Substitution energy and density of states near the Fermi level of 6 germanium-doped crystals that contain palladium, from PBE calculations in VASP 6.6.1.

```
crystal,crystal structure,defect,substitution energy (eV),DOS within 0.4 eV of the Fermi level (states/eV per atom)
Pd2Si,P-62m,"Ge-doped, cell of 27 atoms",0.69,0.22
PdPtSi2,P4mm,"Ge-doped, cell of 32 atoms",0.38,0.23
LiGa2Pd,Heusler,"Ge-doped, cell of 32 atoms",0.41,0.27
Li4Ga2PdPt,R3m,"Ge-doped, cell of 32 atoms",0.04,0.33
PdRuSi4,R-3m,"Ge-doped, cell of 24 atoms",0.40,0.37
PdSi,P2_13,"Ge-doped, cell of 32 atoms",0.03,0.38
```

Crystals with a higher density of states near the Fermi level mostly have a lower substitution energy. An exception is Ge-doped LiGa2Pd: its density of states near the Fermi level is higher than that of Ge-doped PdPtSi2 (0.27 states/eV per atom against 0.23 states/eV per atom), yet its substitution energy is higher (0.41 eV against 0.38 eV). Ge-doped Pd2Si tops the table in substitution energy with 0.69 eV, and Ge-doped PdSi comes last with 0.03 eV.

Neutral defects only, with energies taken relative to the pure elements as the source and sink of atoms.